For 16 crystals of two elements, we collect here the Fermi velocity and Poisson's ratio as calculated with revPBE using SIESTA.

| crystal | mean Fermi velocity (×10⁵ m/s) | Poisson's ratio |
|---|---|---|
| HgS (rock salt) | 4.722 | 0.37 |
| TaNb (CsCl type) | 5.212 | 0.38 |
| LiHg (CsCl type) | 12.197 | 0.21 |
| NbC (rock salt) | 7.936 | 0.23 |
| InPt3 (Cu3Au type) | 3.697 | 0.35 |
| HfRu (CsCl type) | 6.690 | 0.29 |
| NbW (Cmmm) | 6.886 | 0.36 |
| YZn (CsCl type) | 3.049 | 0.28 |
| Li3Hg (Fm-3m) | 8.493 | 0.34 |
| ZrC (rock salt) | 5.666 | 0.20 |
| CdPd (WC type) | 8.129 | 0.38 |
| FeMo (CsCl type) | 4.158 | 0.35 |
| MoSb (CsCl type) | 4.560 | 0.28 |
| CdAg (WC type) | 12.605 | 0.35 |
| TaNb (Cmmm) | 5.203 | 0.38 |
| ZnAu (CsCl type) | 15.578 | 0.42 |

Among these crystals, ZnAu has the highest Poisson's ratio at 0.42, while ZrC has the lowest at 0.20. We find no consistent pattern linking the Poisson's ratio to the Fermi velocity in this table.